Table of gap between filled and empty levels and maximum atomic spin moment for point defects in crystals that contain niobium

In the following table, 6 point defects in crystals that contain niobium are compared by their gap between filled and empty levels and maximum atomic spin moment, as calculated with r2SCAN+rVV10 in VASP. Before these calculations, all structures had been relaxed using r2SCAN.

```json
[
  {"crystal": "K3NbO8", "crystal structure": "I-42m", "defect": "K vacancy (12-fold site), cell of 23 atoms", "gap between filled and empty levels (eV)": 0.0, "max. spin moment of an atom (μB)": 0.112},
  {"crystal": "Nb4Ag2O11", "crystal structure": "R3c", "defect": "Cl-doped, cell of 34 atoms", "gap between filled and empty levels (eV)": 0.0, "max. spin moment of an atom (μB)": 0.238},
  {"crystal": "LiNbO3", "crystal structure": "R3c", "defect": "Pd-doped, cell of 40 atoms", "gap between filled and empty levels (eV)": 0.0, "max. spin moment of an atom (μB)": 0.255},
  {"crystal": "YNbO4", "crystal structure": "C2/c", "defect": "12.5% N", "gap between filled and empty levels (eV)": 1.1, "max. spin moment of an atom (μB)": 0.538},
  {"crystal": "Ta2NbVO10", "crystal structure": "Pm", "defect": "5% N", "gap between filled and empty levels (eV)": 0.5, "max. spin moment of an atom (μB)": 0.545},
  {"crystal": "Nb2O5", "crystal structure": "Pbam", "defect": "F interstitial, cell of 29 atoms", "gap between filled and empty levels (eV)": 1.8, "max. spin moment of an atom (μB)": 0.733}
]
```

Crystals with a larger maximum atomic spin moment generally have a larger gap between filled and empty levels as well. The tendency does not hold for Ta2NbVO10 with 5% N and YNbO4 with 12.5% N: Ta2NbVO10 with 5% N has the larger maximum atomic spin moment of the two, 0.545 μB against 0.538 μB, but its gap between filled and empty levels, 0.5 eV, is smaller than that of YNbO4 with 12.5% N, 1.1 eV.